We calculated the substitution energy and change in volume per atom of 13 gallium-doped crystals with PBEsol, using VASP, and collect the values below.

| crystal | crystal structure | defect | substitution energy (eV) | change in volume (%) |
|---|---|---|---|---|
| MgSiN2 | Pna2_1 | Ga-doped, cell of 32 atoms | 4.2 | 1.98 |
| Mg2SiGeN4 | P2_1 | Ga-doped, cell of 32 atoms | 4.2 | 1.95 |
| ScZnAlO4 | R3m | Ga-doped, cell of 28 atoms | 0.9 | 0.91 |
| Al5Rh4Ir | P4/m | Ga-doped, cell of 30 atoms | 0.8 | 0.14 |
| HgZnTe2 | P6_3mc | Ga-doped, cell of 32 atoms | 0.8 | 1.10 |
| Si7Ge | Pm | Ga-doped, cell of 32 atoms | 0.6 | 0.09 |
| Si4Ge | R-3m | Ga-doped, cell of 30 atoms | 0.5 | 0.04 |
| Si3Ge | R3 | Ga-doped, cell of 24 atoms | 0.4 | -0.05 |
| Si3Sn | R3m | Ga-doped, +3% biaxial strain in the (0001) plane, cell of 28 atoms | 0.0 | 0.54 |
| YAl3 | P6_3/mmc | Ga-doped, cell of 24 atoms | -0.2 | -0.17 |
| Mg | fcc | Ga-doped, cell of 27 atoms | -0.3 | -1.45 |
| Ru2SiGe | P4/mmm | Ga-doped, cell of 32 atoms | -0.4 | -0.09 |
| Ni3TeO6 | R3 | Ga-doped, cell of 40 atoms | -1.8 | 0.90 |

Of all entries, Ga-doped MgSiN2 has the largest change in volume per atom, 1.98 %, and Ga-doped Mg the smallest, -1.45 %. Crystals with a larger change in volume per atom mostly have a higher substitution energy as well. Compare Ga-doped Ni3TeO6 and Ga-doped Si3Ge: the change in volume per atom is 0.90 % for Ga-doped Ni3TeO6 and -0.05 % for Ga-doped Si3Ge, while the substitution energy is -1.8 eV and 0.4 eV. Against the tendency, the substitution energy of Ga-doped Ni3TeO6 is lower. All defects are treated as neutral. Their energies refer to exchange of atoms with the pure elements.